The table lists the mean nearest-neighbour distance, static permittivity and elastic constant C12 of 7 crystals of space group R-3 that contain fluorine. All values were calculated with PBEsol in VASP.

| crystal | mean nearest-neighbour distance (Å) | static relative permittivity | C12 (GPa) |
|---|---|---|---|
| CsNbF6 | 2.055 | 6.45 | 3.6 |
| CsBrF6 | 2.040 | 6.53 | 5.2 |
| LiBiF6 | 2.020 | 6.09 | -2.0 |
| RbPF6 | 1.797 | 5.09 | 6.6 |
| LiAsF6 | 1.793 | 5.45 | -1.3 |
| NaPF6 | 1.713 | 3.60 | -2.9 |
| LiPF6 | 1.677 | 5.28 | -0.9 |

- In most cases, a higher static permittivity goes with a larger mean nearest-neighbour distance. Exceptions may occur.
- Against this tendency, the mean nearest-neighbour distance of CsBrF6 (2.040 Å) is smaller than that of CsNbF6 (2.055 Å), although CsBrF6 has a higher static permittivity (6.53 against 6.45).
- The mean nearest-neighbour distance ranges from 1.677 Å for LiPF6 to 2.055 Å for CsNbF6.